Minimum direct gap, electron affinity, ionisation energy and mean nearest-neighbour distance calculated for films with (11-20) faces

The minimum direct gap, electron affinity, ionisation energy and mean nearest-neighbour distance of 11 films with (11-20) faces, calculated at the PBEsol level with the unnamed code, are listed in the table.

| crystal | crystal structure | film | minimum direct gap (eV) | electron affinity (eV) | ionisation energy (eV) | mean nearest-neighbour distance (Å) |
|---|---|---|---|---|---|---|
| CdHgTeSe(11-20) | R3m | 8.9 Å | 0.81 | 4.46 | 5.27 | 2.6392 |
| CdSnSb2(11-20) | R3m | 4.6 Å | 0.81 | 4.25 | 4.94 | 2.7480 |
| AlGaAsN(11-20) | P3m1 | 10.6 Å | 0.34 | 4.19 | 4.48 | 2.0299 |
| GaBSb2(11-20) | R3m | 4.0 Å | 1.08 | 4.15 | 5.03 | 2.2985 |
| GaIn2As3(11-20) | P3m1 | 8.4 Å | 0.95 | 4.00 | 4.95 | 2.5284 |
| MgZn2N2(11-20) | P-3m1 | 9.9 Å | 0.45 | 3.99 | 4.43 | 1.9292 |
| Al4GaSbAs4(11-20) | R3m | 4.1 Å | 1.78 | 3.78 | 5.44 | 2.4208 |
| Mg2ZnO3(11-20) | P-3m1 | 9.0 Å | 1.46 | 3.35 | 4.81 | 2.0316 |
| Na3I2Br(11-20) | P-6m2 | 4.3 Å | 4.14 | 2.45 | 6.56 | 2.9242 |
| LiAlO2(11-20) | R-3m | 5.6 Å | 3.52 | 2.44 | 5.96 | 1.8436 |
| CuScO2(11-20) | – | 10 Å, Sc at the surface | 2.29 | 2.02 | 4.31 | 1.8631 |

In most cases, the minimum direct gap is smaller where the electron affinity is larger. An exception is provided by CdHgTeSe(11-20) and AlGaAsN(11-20): CdHgTeSe(11-20) has the larger electron affinity (4.46 eV against 4.19 eV), yet its minimum direct gap is larger (0.81 eV against 0.34 eV). A similar exception is presented by GaBSb2(11-20) and MgZn2N2(11-20). For GaBSb2(11-20), a larger electron affinity was calculated (4.15 eV, compared with 3.99 eV for MgZn2N2(11-20)), but the minimum direct gap obtained for GaBSb2(11-20) (1.08 eV) is larger than that of MgZn2N2(11-20), which amounts to 0.45 eV. The minimum direct gaps range from 0.34 eV for AlGaAsN(11-20) to 4.14 eV for Na3I2Br(11-20). A mean minimum direct gap of 2.42 eV is found for the 3 crystals that contain oxygen, and of 1.29 eV for the others.